### Table of volume per atom and density for crystals that contain gallium

The table below lists the volume per atom and density of 7 crystals that contain gallium, as calculated with MACE-MPA-0+D3(BJ) in MACE 0.3.16. The mean atomic mass listed for each crystal is fixed by its formula rather than computed.

\begin{tabular}{lrrrr}
\hline
crystal & structure & volume per atom (Å³) & mean atomic mass (u) & density (g/cm³) \\
\hline
ZnGa2S4 & R-3m & 20.014 & 48 & 3.948 \\
GaInS2 & P-3m1 & 24.749 & 62 & 4.171 \\
AlGa3Sb4 & P-43m & 28.753 & 90 & 5.221 \\
Sr2TaGaN4 & P4mm & 15.024 & 60 & 6.658 \\
GaGeTe & R-3m & 27.386 & 90 & 5.456 \\
GaIn3As4 & Pm & 27.331 & 89 & 5.421 \\
GaInN2 & R-3m & 11.037 & 53 & 7.995 \\
\hline
\end{tabular}

The mean atomic masses roughly follow the volumes per atom, with the higher mean atomic masses found mostly among the crystals of larger volume per atom. This does not hold for ZnGa2S4 compared with Sr2TaGaN4. With a larger volume per atom, 20.014 Å³ versus 15.024 Å³, ZnGa2S4 nonetheless has a lower mean atomic mass, 48 u versus 60 u.